# Crystals of space group R-3m: computed minimum optical phonon frequency, density and elastic constant C11

The table lists the minimum optical phonon frequency, density and elastic constant C11 of 9 crystals of space group R-3m, which we calculate with SevenNet-0 in SevenNet.

| crystal | min. optical phonon at Γ (cm⁻¹) | density (g/cm³) | C11 (GPa) |
|---|---|---|---|
| V2CoRuSi2 | 109.97 | 6.039 | 181.3 |
| Al5Ag2 | 43.13 | 4.922 | 109.1 |
| CoIrRu2Si8 | 33.19 | 6.461 | 150.9 |
| CoNiRu2Si8 | 26.08 | 5.314 | 148.3 |
| CoPtRu2Si8 | -35.61 | 6.402 | 137.6 |
| In2Pd3Ge | -55.11 | 9.677 | 144.5 |
| CuSbSe2 | -74.01 | 6.549 | 73.3 |
| CaGeS2 | -108.36 | 3.367 | 115.7 |
| K4LiF5 | -205.92 | 2.476 | 24.2 |

The elastic constant C11 spans from 24.2 GPa for K4LiF5 to 181.3 GPa for V2CoRuSi2. The table shows a tendency for the elastic constant C11 to increase with the minimum optical phonon frequency. Al5Ag2 departs from this tendency. Its minimum optical phonon frequency is higher than that of In2Pd3Ge (43.13 cm⁻¹ against -55.11 cm⁻¹), but its elastic constant C11 is lower (109.1 GPa against 144.5 GPa). A negative value in the frequency column marks an imaginary mode. Where such a mode appears, the structure does not remain stable in this form.